The following table gives 10 films that contain phosphorus together with their ionisation energy, minimum direct gap and electron affinity, as obtained from rSCAN calculations run in VASP 6.6.1. The structures themselves come from an earlier relaxation with PBEsol, not from the method used for the properties.

| crystal | crystal structure | film | ionisation energy (eV) | minimum direct gap (eV) | electron affinity (eV) |
|---|---|---|---|---|---|
| Al2AsP(11-20) | R3m | 9.9 Å | 5.81 | 1.524 | 4.675 |
| AlInP2(11-20) | P3m1 | 8.0 Å | 5.88 | 2.182 | 3.837 |
| Ga3In2P5(11-20) | R3m | 7.9 Å | 5.61 | 1.938 | 4.070 |
| Al2SbP(11-20) | R3m | 8.2 Å | 5.41 | 1.426 | 4.305 |
| NaLi5P2(11-20) | P3m1 | 10.8 Å | 3.60 | 1.502 | 2.102 |
| AlGaSbP(11-20) | R3m | 8.2 Å | 5.29 | 1.409 | 4.187 |
| Al5As2P3(100) | Imm2 | 7.9 Å | 5.94 | 1.647 | 4.332 |
| Ga2AsP(010) | Cm | 17.6 Å | 5.33 | 1.684 | 3.879 |
| GaInP2(100) | Pmn2_1 | 8.0 Å | 5.60 | 1.653 | 4.006 |
| Al2PN(11-20) | R3m | 3.5 Å | 6.19 | 3.171 | 3.111 |

If you sort the table by ionisation energy, you will find that a higher ionisation energy generally means a larger minimum direct gap. Look at Al2AsP(11-20) and Ga2AsP(010) to see that the rule is not strict: Al2AsP(11-20) has a higher ionisation energy (5.81 eV against 5.33 eV), but a smaller minimum direct gap (1.524 eV against 1.684 eV). At one end of the range is Al2PN(11-20), whose minimum direct gap is largest in the table at 3.171 eV, and at the other end is AlGaSbP(11-20), whose minimum direct gap is smallest, at 1.409 eV.